### Crystals of space group P4_2/mnm: volume per atom, maximum atomic spin moment and formation energy

Calculated volume per atom, maximum atomic spin moment and formation energy for 8 crystals of space group P4_2/mnm. Method PBE+U, program VASP. The mean atomic mass needs no calculation and is given from the formula.

| crystal | mean atomic mass (u) | volume per atom (Å³) | max. spin moment of an atom (μB) | formation energy (eV/atom) |
|---|---|---|---|---|
| GdMo4Si2 | 85 | 17.15 | 6.9 | -0.25 |
| EuCd2Hg2 | 156 | 27.32 | 6.8 | -0.28 |
| Co2SO6 | 27 | 9.12 | 3.0 | -1.16 |
| CrIr2O6 | 59 | 10.79 | 2.9 | -1.58 |
| Na2Mn4Zn2O7 | 34 | 13.83 | 4.5 | -1.79 |
| Co2AgF6 | 38 | 13.03 | 2.9 | -2.04 |
| Cr2WO6 | 43 | 10.97 | 2.9 | -2.31 |
| Mn2CuF6 | 32 | 12.97 | 4.6 | -2.58 |

In most rows a larger volume per atom goes with a larger maximum atomic spin moment. Co2AgF6 vs Co2SO6: the volume per atom of Co2AgF6 is larger (13.03 Å³ vs 9.12 Å³), its maximum atomic spin moment smaller (2.9 μB vs 3.0 μB). Contrary to the trend. Mean maximum atomic spin moment: 3.3 μB for the 4 crystals that contain oxygen, 5.3 μB for the others.